The table below lists gap between filled and empty levels and maximum atomic spin moment for 9 point defects in crystals that contain chlorine. All values are calculated, using PBEsol in SIESTA 5.4.2. Before these runs, the structures were relaxed with a different method, r2SCAN.

| crystal | crystal structure | defect | gap between filled and empty levels (eV) | max. spin moment of an atom (μB) |
|---|---|---|---|---|
| Li3ClO | Pm-3m | N-doped, cell of 40 atoms | 0.000 | 0.750 |
| Ca2Br3Cl | Pm | Cu-doped, cell of 24 atoms | 0.059 | 0.409 |
| InCl3 | – | Ti-doped, sheet, cell of 32 atoms | 0.146 | 0.881 |
| Na4AgCl5 | Immm | S-doped, cell of 30 atoms | 0.166 | 0.320 |
| Mg4AsBr3Cl2 | P-62m | 12.5% Cu | 0.177 | 0.299 |
| CsRbNi2Cl6 | P-6m2 | Cl vacancy (site 1 of 2), cell of 29 atoms | 0.215 | 1.430 |
| Rb3Cr2Cl9 | P6_3/mmc | Re-doped, cell of 28 atoms | 0.278 | 2.795 |
| LaClO | P4/nmm | S-doped, cell of 48 atoms | 0.298 | 0.626 |
| ZrBN2Cl | I-4m2 | C-doped, cell of 25 atoms | 0.567 | 0.603 |

The largest gap between filled and empty levels in the table belongs to C-doped ZrBN2Cl (0.567 eV). The smallest belongs to N-doped Li3ClO (0.000 eV). Sorting by maximum atomic spin moment doesn't put the gaps between filled and empty levels in any clear order.